# Change in volume per atom and distance to the site's neighbours of point defects in crystals that contain silicon

Here you find 13 point defects in crystals that contain silicon, each with its change in volume per atom and distance to the site's neighbours. These numbers come from PBEsol calculations run in Quantum ESPRESSO.

| crystal | crystal structure | defect | change in volume (%) | mean distance to neighbours (Å) |
|---|---|---|---|---|
| SiO2 | P1 | 12.5% N | 2.3 | 1.6851 |
| CoSi | R3 | 12.5% Fe, +1.6% biaxial strain in the (111) plane | -0.1 | 2.5244 |
| SiC | P6_3mc | 16.7% As | 18.0 | 2.8888 |
| TiSi2C3 | P3m1 | Zr-doped, cell of 48 atoms | 1.1 | 2.1040 |
| NiRuSi2 | P2_1 | As-doped, cell of 32 atoms | 0.8 | 2.6627 |
| MoSi2 | P6_222 | Re-doped, cell of 27 atoms | -0.2 | 2.6078 |
| Si3Sn | P-4m2 | 25% Bi | 1.2 | 2.6720 |
| Co3IrSi4 | R3 | Pt-doped, cell of 32 atoms | 0.4 | 2.6054 |
| Si2GeC2 | R3m | 25% In | 10.2 | 2.1243 |
| NiSi2 | fluorite | 25% Cu | 3.2 | 2.3901 |
| Si2Ge | P3m1 | As-doped, cell of 24 atoms | 0.2 | 2.4415 |
| Si | diamond | Ga-doped, cell of 54 atoms | 0.3 | 2.3744 |
| BeSiP2 | R3m | 25% B | -5.1 | 2.0434 |

The change in volume per atom is largest for SiC with 16.7% As (18.0 %) and smallest for BeSiP2 with 25% B (-5.1 %). There is no clear connection between the distance to the site's neighbours and the change in volume per atom of these crystals. Averaged over the 3 crystals that contain carbon, the change in volume per atom is 9.8 %. For the remaining crystals the mean is 0.3 %.